### Results for crystals that contain oxygen: minimum direct gaps

The table lists the minimum direct gaps of 12 crystals that contain oxygen, calculated with PBE0@PBE in GPAW. The geometries used here were relaxed with PBE in an earlier step. The mean atomic mass column is derived from each formula rather than computed.

```
crystal        structure  mean atomic mass (u)  minimum direct gap (eV)
In2O3               R-3c                 55.53                     3.11
MgZnIn4O8          F-43m                 48.35                     3.66
WO3            ReO3 type                 57.96                     3.77
GeO2                Pbcn                 34.88                     3.87
Ga2O3               C2/m                 37.49                     4.42
Ge3SnO8             P3m1                 38.72                     4.57
Ga2O3               R-3c                 37.49                     4.91
MgZnO2            P4/mmm                 30.42                     4.92
LiNbO3              R-3c                 29.57                     5.19
NbInO4              P2/c                 45.29                     5.88
Na2AlInSi4O12         C2                 24.61                     6.92
SiCO4             C222_1                 17.35                     9.06
```

Crystals with a larger minimum direct gap mostly have a lower mean atomic mass. NbInO4 and GeO2 run against this tendency: NbInO4 has the larger minimum direct gap (5.88 eV against 3.87 eV), yet its mean atomic mass is higher, 45.29 u against 34.88 u.